**Computed volume per atom, formation energy and maximum atomic spin moment for crystals of space group Pnma**

For 9 crystals of space group Pnma, the volume per atom, formation energy and maximum atomic spin moment were calculated with PBE using VASP 6.6.1, and the results are given in the following table.

| crystal | volume per atom (Å³) | formation energy (eV/atom) | max. spin moment of an atom (μB) |
|---|---|---|---|
| NbVP | 14.2 | -0.899 | 0.0 |
| LuNiGe | 16.9 | -0.812 | 0.0 |
| VIrSi | 13.9 | -0.659 | 0.0 |
| ZrNiSb | 18.0 | -0.642 | 0.0 |
| CoNiSi | 10.8 | -0.491 | 0.1 |
| Fe3Si3P | 12.1 | -0.414 | 0.8 |
| CrCo4Si2 | 10.9 | -0.321 | 1.9 |
| LuGaFe2 | 16.4 | -0.145 | 2.2 |
| CaMgMn | 25.4 | 0.296 | 3.8 |

Of the crystals in the table, CaMgMn had the highest formation energy, at 0.296 eV/atom, and NbVP the lowest, at -0.899 eV/atom. The formation energy and the maximum atomic spin moment generally rose together: a higher formation energy mostly went with a larger maximum atomic spin moment.